Mean nearest-neighbour distance and formation energy of crystals that contain platinum

Calculations with PET-MAD-S 1.6 in UPET gave mean nearest-neighbour distance and formation energy for 6 crystals that contain platinum. The results are listed below.

| crystal | mean nearest-neighbour distance (Å) | formation energy (eV/atom) |
|---|---|---|
| PtRu3 (Pmmm) | 2.6294 | 0.06 |
| PdPt2Se3 (Cmc2_1) | 2.4738 | −0.19 |
| PtSb (P6_3/mmc) | 2.6268 | −0.21 |
| Pt2SiGe (Pmc2_1) | 2.4456 | −0.57 |
| Pt2SiGe (Pm) | 2.4582 | −0.58 |
| BaPtSn (P-6m2) | 2.9775 | −0.89 |

PtRu3 has the highest formation energy in the table, 0.06 eV/atom. The lowest formation energy belongs to BaPtSn, with −0.89 eV/atom. The formation energy and the mean nearest-neighbour distance show no clear relation in this table.